# Results for crystals with the wurtzite structure: minimum direct gaps

For 9 crystals with the wurtzite structure, the minimum direct gaps were calculated with HSE06@PBE. The calculations were performed with GPAW, and the results are collected in the table. The crystal structures were relaxed beforehand with PBEsol. Mean atomic masses were obtained from the chemical formulas rather than from the calculations.

| crystal | mean atomic mass (u) | minimum direct gap (eV) |
|---|---|---|
| BeTe | 68.3 | 3.56 |
| BN | 12.4 | 9.99 |
| ZnTe | 96.5 | 2.25 |
| BeSe | 44.0 | 5.03 |
| AlSb | 74.4 | 1.60 |
| BeO | 12.5 | 9.51 |
| BeS | 20.5 | 6.26 |
| AgCl | 71.7 | 2.61 |
| ZnS | 48.7 | 3.47 |

With 9.99 eV, BN has the largest minimum direct gap of all crystals in the table, whereas the minimum direct gap of AlSb is smallest, at 1.60 eV. Where the mean atomic mass is higher, the minimum direct gap is mostly smaller.

This trend is not followed by BeTe and ZnS. For BeTe, the mean atomic mass is 68.3 u and the minimum direct gap is 3.56 eV, while for ZnS they are 48.7 u and 3.47 eV. Thus the mean atomic mass of BeTe is higher, but its minimum direct gap is larger. Along the series BeO 9.51 eV, BeS 6.26 eV, BeSe 5.03 eV, BeTe 3.56 eV, in which one element is replaced by the one below it in the same group, the minimum direct gap decreases at each step.